Listed: density, density of states near the Fermi level and volume per atom of 7 crystals that contain indium. All values were calculated with vdW-DF3-opt2 in Quantum ESPRESSO.

| crystal | density (g/cm³) | DOS within 0.2 eV of the Fermi level (states/eV per atom) | volume per atom (Å³) |
|---|---|---|---|
| InCuPd2 (P4/mmm) | 10.64 | 0.222 | 15.3 |
| InAuSn (I4/mmm) | 10.21 | 0.446 | 23.3 |
| InAg3 (Cu3Au type) | 9.93 | 0.306 | 18.3 |
| InNi2Cu (P4/mmm) | 9.48 | 0.349 | 13.0 |
| InNiSb (half-Heusler) | 8.06 | 0.386 | 20.3 |
| Ti2In (P6_3/mmc) | 6.43 | 1.347 | 18.1 |
| Sc3InO (Pm-3m) | 5.15 | 0.650 | 17.1 |

Of all entries, the density of states near the Fermi level is highest for Ti2In, at 1.347 states/eV per atom, and lowest for InCuPd2, at 0.222 states/eV per atom. A higher density of states near the Fermi level tends to go with a lower density, though not in every case. Against the tendency, the density of InAuSn is higher than that of InNi2Cu (10.21 g/cm³ against 9.48 g/cm³), although InAuSn has the higher density of states near the Fermi level (0.446 states/eV per atom against 0.349 states/eV per atom).